Films with (11-20) faces: work function, surface energy and maximum atomic spin moment

The table lists work function, surface energy and maximum atomic spin moment for 8 films with (11-20) faces. All values were obtained from PBEsol calculations in GPAW.

\begin{tabular}{lrrrrr}
\hline
crystal & crystal structure & film & work function (eV) & surface energy (J/m²) & max. spin moment of an atom (μB) \\
\hline
V2Te2S(11-20) & P-6m2 & 7.5 Å & 4.93 & 0.6 & 0.880 \\
CoNiCu(11-20) & P3m1 & 3.7 Å & 4.53 & 2.5 & 1.898 \\
CoRh(11-20) & WC type & 6.5 Å & 4.55 & 2.7 & 1.988 \\
CoPt(11-20) & R-3m & 8.0 Å & 4.95 & 2.4 & 2.018 \\
CrFeTeSe(11-20) & P3m1 & 3.9 Å & 4.38 & 0.5 & 2.467 \\
SrMn2P2(11-20) & P-3m1 & 7.5 Å & 3.33 & 1.2 & 2.559 \\
NaCrSe2(11-20) & R-3m & 7.4 Å & 4.07 & 0.7 & 2.832 \\
MnSb(11-20) & NiAs type & 6.0 Å & 4.39 & 1.2 & 3.332 \\
\hline
\end{tabular}

The data show a tendency for work function to be smaller where maximum atomic spin moment is larger. For CoPt(11-20) and CoNiCu(11-20), the trend is reversed: 2.018 μB against 1.898 μB in maximum atomic spin moment, but 4.95 eV against 4.53 eV in work function, so the work function of CoPt(11-20) is larger.